## Calculated elastic constant C44, elastic constant C11 and elastic constant C13 of crystals of space group R3m

This section collects the elastic constant C44, elastic constant C11 and elastic constant C13 of 11 crystals of space group R3m. Every value was obtained from MACE-MPA-0 calculations carried out in MACE 0.3.16.

| crystal | C44 (GPa) | C11 (GPa) | C13 (GPa) |
|---|---|---|---|
| Zr3Ti4N7 | 156.4 | 426.8 | 177.96 |
| VSi4C5 | 85.2 | 369.1 | 99.14 |
| AlGa4P2N3 | 49.5 | 154.2 | 72.77 |
| Co2NiRuSi8 | 47.5 | 230.4 | 138.51 |
| Al2Ga2AsP3 | 37.0 | 152.1 | 47.94 |
| AlGa4In3As8 | 21.6 | 96.9 | 31.75 |
| Zn3Cu2O5 | 17.5 | 186.3 | 90.95 |
| InBSbN | 17.4 | 88.8 | 41.95 |
| InAu2Sn2Pb | 17.1 | 75.1 | 50.29 |
| InAlSb2 | 17.1 | 75.7 | 26.05 |
| CsScPBr | 15.1 | 52.9 | 14.99 |

The elastic constant C11 ranges from 52.9 GPa for CsScPBr to 426.8 GPa for Zr3Ti4N7. Sorting the crystals by elastic constant C11 reveals a general tendency for the elastic constant C44 to be higher where the elastic constant C11 is higher. A counterexample is provided by Zn3Cu2O5, whose elastic constant C11 of 186.3 GPa is higher than the 152.1 GPa of Al2Ga2AsP3, while its elastic constant C44 of 17.5 GPa is lower than that of Al2Ga2AsP3, which is 37.0 GPa. Averaged over the 4 crystals that contain indium, the elastic constant C11 is 84.1 GPa, compared with 224.5 GPa for the others.

Some of these crystals exist only on paper, and calculations of this kind do not reveal whether they can be made.